Results for crystals of space group P6/mmm that contain bromine: density and volume per atom

I used VASP 6.6.1 with PBE to calculate the density and volume per atom for 15 crystals of space group P6/mmm that contain bromine. The table gives the values I obtained. I did not calculate the mean atomic mass, since it can be worked out from the chemical formula alone.

| crystal | mean atomic mass (u) | density (g/cm³) | volume per atom (Å³) |
|---|---|---|---|
| TaBr4 | 100.1 | 4.5 | 36.8 |
| La3Si2Br | 92.1 | 4.2 | 36.2 |
| ZrBr2Cl | 71.6 | 3.3 | 35.7 |
| Dy3Br | 141.9 | 7.1 | 33.0 |
| RbHoBr4 | 95.0 | 4.9 | 32.2 |
| Hf2Pd2Se2Br2O3 | 85.1 | 4.4 | 31.8 |
| Er5Br | 152.7 | 8.2 | 31.0 |
| SiBr | 54.0 | 2.9 | 30.5 |
| RuBr4 | 84.1 | 4.8 | 29.2 |
| LiTaBr4 | 84.6 | 5.7 | 24.6 |
| Hf2Br | 145.6 | 10.1 | 23.9 |
| LuNb2Br3 | 100.1 | 7.1 | 23.3 |
| TaBr2 | 113.6 | 8.5 | 22.1 |
| Sn2H3Br | 53.4 | 5.5 | 16.1 |
| B2Br | 33.8 | 4.0 | 14.1 |

Of all the crystals in the table, Hf2Br has the highest density (10.1 g/cm³) and SiBr the lowest (2.9 g/cm³). When I compared the density with the mean atomic mass, a higher density was most of the time linked to a higher mean atomic mass. An example that breaks the pattern is Sn2H3Br compared with La3Si2Br. Its density (5.5 g/cm³) is higher than that of La3Si2Br (4.2 g/cm³), and still its mean atomic mass (53.4 u) is lower than the 92.1 u of La3Si2Br. I found that La3Si2Br is the less dense crystal even though its atoms are heavier than those of Sn2H3Br. This is because each atom in La3Si2Br takes up 36.2 Å³, while in Sn2H3Br it takes up 16.1 Å³. As density is mean atomic mass over volume per atom, the extra room is the reason.